Table of minimum direct gaps for crystals that contain oxygen

r2SCAN calculations in GPAW supplied the minimum direct gaps of the 10 crystals that contain oxygen in the following table. Unlike the other quantities, the mean atomic mass requires no calculation beyond the formula.

| crystal | mean atomic mass (u) | minimum direct gap (eV) |
|---|---|---|
| Mg2SiSnO6 (R3) | 29 | 4.488 |
| InCuSi2O6 (R3) | 33 | 0.832 |
| SnSiO4 (Ima2) | 35 | 3.227 |
| ScAlIn2O6 (R3) | 40 | 3.229 |
| SnSe2O6 (Pa-3) | 41 | 3.832 |
| LaYMgO4 (I4mm) | 45 | 3.322 |
| ZnI2O6 (P2_1) | 46 | 3.635 |
| Cu3AgO2 (Cmce) | 55 | 0.728 |
| Sn2O3 (P2_1/c) | 57 | 1.744 |
| NaLaHf2O6 (Imm2) | 61 | 4.736 |

The largest minimum direct gap belongs to NaLaHf2O6 (4.736 eV) and the smallest to Cu3AgO2 (0.728 eV). Whether the mean atomic mass is high or low tells little about the minimum direct gap of these crystals.